Crystals of space group R3m: elastic constant C11, elastic constant C12 and mean nearest-neighbour distance

The following table gives elastic constant C11, elastic constant C12 and mean nearest-neighbour distance for each of 7 crystals of space group R3m, as calculated at the PET-OMAD-S level in UPET.

| crystal | C11 (GPa) | C12 (GPa) | mean nearest-neighbour distance (Å) |
|---|---|---|---|
| Ga3In2P5 | 125.34 | 46 | 2.4020 |
| Si7GeSn2 | 123.10 | 47 | 2.3972 |
| HfSi4GeN8 | 527.65 | 137 | 1.8641 |
| ZrSi6Ge2C5 | 167.86 | 104 | 2.0285 |
| Cu4TeSeS2 | 97.57 | 70 | 2.2741 |
| Cd2TeS | 70.86 | 36 | 2.5957 |
| Al4As3P | 128.53 | 46 | 2.4220 |

When the crystals are compared pairwise, the one with the larger mean nearest-neighbour distance mostly has the lower elastic constant C12. The mean nearest-neighbour distance ranges from 1.8641 Å for HfSi4GeN8 to 2.5957 Å for Cd2TeS.

Whether each of these crystals can be made is not answered by calculations of this type, and some exist only on paper.